## On the band gaps of crystals of space group P-43m

This table holds calculated band gaps for 6 crystals of space group P-43m, obtained with LDA in Quantum ESPRESSO. The structures had been relaxed beforehand with r2SCAN+D3(BJ). Unlike the other columns, the mean atomic mass was fixed by the formula alone.

| crystal | mean atomic mass (u) | band gap (eV) |
|---|---|---|
| PbI4 | 142.96 | 0.00 |
| SnI4 | 125.26 | 0.75 |
| ZrI4 | 119.76 | 2.40 |
| GeI4 | 116.05 | 0.77 |
| SiI4 | 107.14 | 1.63 |
| GeBr4 | 78.45 | 2.08 |

Of all entries, the band gap was largest for ZrI4 (2.40 eV) and smallest for PbI4 (0.00 eV). As a tendency, crystals with a larger band gap showed a lower mean atomic mass. ZrI4 and SiI4 went against this. ZrI4 had the larger band gap, 2.40 eV against 1.63 eV, but its mean atomic mass, 119.76 u, was higher than the 107.14 u of SiI4.